Each of the 13 crystals of three elements in this table comes with its elastic constant C12, mean nearest-neighbour distance and density, as calculated with PET-MAD-S 1.6 in UPET.

| crystal | C12 (GPa) | mean nearest-neighbour distance (Å) | density (g/cm³) |
|---|---|---|---|
| LiY6Sc (P-6m2) | 27.31 | 3.4649 | 4.0 |
| La2I3Br3 (P-6) | 13.81 | 3.2105 | 5.3 |
| Pb5Te2S3 (R-3m) | 27.64 | 3.0619 | 7.7 |
| Rb2PtI6 (Fm-3m) | 8.00 | 2.9879 | 5.1 |
| YCdPd (half-Heusler) | 50.38 | 2.8747 | 7.0 |
| TaNbP2 (P4/mmm) | 232.59 | 2.5324 | 8.6 |
| Zn6As3P (R-3m) | 48.34 | 2.4743 | 5.5 |
| Ta3SiGe4 (P-43m) | 79.31 | 2.4599 | 7.4 |
| ZnPbP2 (P-4m2) | 29.48 | 2.4453 | 5.8 |
| BePbAs2 (R3m) | 29.91 | 2.4202 | 6.4 |
| Hg3NF3 (Pm-3m) | 75.09 | 2.4092 | 10.0 |
| BeHgS2 (P-4m2) | 34.33 | 2.2536 | 5.8 |
| Sc2InN3 (P4/mmm) | 70.73 | 2.2447 | 5.8 |

The density generally follows the elastic constant C12. Crystals with a higher elastic constant C12 mostly show a higher density, even if not all of them do. Not every crystal fits. Sc2InN3 has an elastic constant C12 of 70.73 GPa and Pb5Te2S3 one of 27.64 GPa, so the elastic constant C12 of Sc2InN3 is higher. Yet the density of Sc2InN3 is lower: 5.8 g/cm³ against 7.7 g/cm³. A similar elastic constant C12 does not guarantee a similar density. LiY6Sc and Pb5Te2S3 are close in elastic constant C12 (27.31 GPa and 27.64 GPa) yet differ clearly in density (4.0 g/cm³ and 7.7 g/cm³).